## Table of minimum optical phonon frequency, volume per atom and density for crystals that contain hydrogen

The table below gives the minimum optical phonon frequency, volume per atom and density of 11 crystals that contain hydrogen, as calculated with PET-MAD-S 1.6+D3(BJ) in UPET 0.3.1.

| crystal | min. optical phonon at Γ (cm⁻¹) | volume per atom (Å³) | density (g/cm³) |
|---|---|---|---|
| AlH3 (R-3c) | 310.9 | 8.207 | 1.5 |
| H15C14SO (P-1) | 31.2 | 9.450 | 1.3 |
| H10C14SNO (P2_1/c) | 29.2 | 9.930 | 1.5 |
| ScH4NF4 (I4/mcm) | -493.6 | 9.979 | 2.3 |
| MgZnH2F2 (Cmmm) | 90.2 | 10.374 | 3.5 |
| InH4NF4 (I4/mcm) | -448.4 | 10.391 | 3.3 |
| H11C19 (P2_1/c) | 30.7 | 10.416 | 1.3 |
| LuAuH2F2 (R3m) | -471.4 | 14.462 | 7.9 |
| Rb4TiPtH12 (P-3m1) | 50.6 | 15.260 | 3.6 |
| Cs2GeH6 (Fm-3m) | 68.4 | 17.514 | 3.6 |
| SrGaSiH (P3m1) | 132.2 | 18.275 | 4.2 |

Within this set of crystals, the volume per atom shows no evident dependence on the minimum optical phonon frequency. At the upper end of the range in minimum optical phonon frequency stands AlH3, with 310.9 cm⁻¹. At the lower end stands ScH4NF4, with -493.6 cm⁻¹. The 4 crystals that contain fluorine have a mean minimum optical phonon frequency of -330.8 cm⁻¹, while the remaining crystals have a mean of 93.3 cm⁻¹.

A negative number among the tabulated phonon frequencies represents an imaginary frequency. It follows that the structure, in the form examined, is not a stable one.